**Calculated longitudinal speed of sound and volume per atom for a set of crystals with the rock-salt structure**

The table below collects the longitudinal speed of sound and volume per atom of 18 crystals with the rock-salt structure, all of which were calculated at the optB86b-vdW level with VASP 6.6.1.

| crystal | longitudinal speed of sound (km/s) | volume per atom (Å³) |
|---|---|---|
| SnBi | 3.05 | 31.50 |
| YBi | 3.56 | 30.96 |
| YSb | 4.35 | 29.23 |
| SnSb | 3.62 | 29.11 |
| PbS | 3.69 | 26.37 |
| YAs | 5.22 | 24.27 |
| YP | 6.24 | 22.43 |
| ZrGe | 5.19 | 20.37 |
| HfGe | 4.24 | 19.87 |
| NbGe | 5.37 | 18.15 |
| TaGe | 4.54 | 18.06 |
| YN | 7.57 | 14.52 |
| InN | 6.01 | 12.81 |
| HfN | 6.01 | 11.51 |
| ScN | 9.96 | 11.33 |
| TaC | 6.63 | 11.14 |
| VC | 10.20 | 8.88 |
| AlN | 11.69 | 8.34 |

The largest volume per atom in the set belongs to SnBi (31.50 Å³), and the smallest to AlN (8.34 Å³). In most of these crystals a higher longitudinal speed of sound is matched by a smaller volume per atom, although this holds as a tendency rather than a rule. One pair that goes against it is YP and TaGe. Although YP has the higher longitudinal speed of sound, 6.24 km/s compared with 4.54 km/s, its volume per atom of 22.43 Å³ is larger than the 18.06 Å³ of TaGe. A mean volume per atom of 11.70 Å³ is found for the 5 crystals that contain nitrogen, whereas the others reach an average of 22.33 Å³.